# Band gap and basal-plane lattice thermal conductivity at 300 K of crystals that contain silicon

This table records the calculated band gap and basal-plane lattice thermal conductivity at 300 K for 10 crystals that contain silicon. All calculations were done with r2SCAN in the unnamed plane-wave code.

| crystal | structure | band gap (eV) | basal-plane lattice thermal conductivity at 300 K (W/(m K)) |
|---|---|---|---|
| HfSiO4 | I4_1/amd | 5.997 | 19 |
| Si3Ge4Sn | R3m | 0.173 | 44 |
| Si3Ge5 | R3m | 0.623 | 49 |
| CdSiP2 | I-42d | 1.604 | 13 |
| Si3Ge11 | R3m | 0.664 | 47 |
| Si7Sn5 | P3m1 | 0.000 | 22 |
| ZnCu2SiS4 | I-4 | 2.062 | 6 |
| SiGe5N8 | R-3m | 2.714 | 50 |
| Si3Ge4Pb | R3m | 0.000 | 16 |
| Si5Sn | P3m1 | 0.231 | 60 |

No clear connection between the band gap and the basal-plane lattice thermal conductivity at 300 K was found in this set.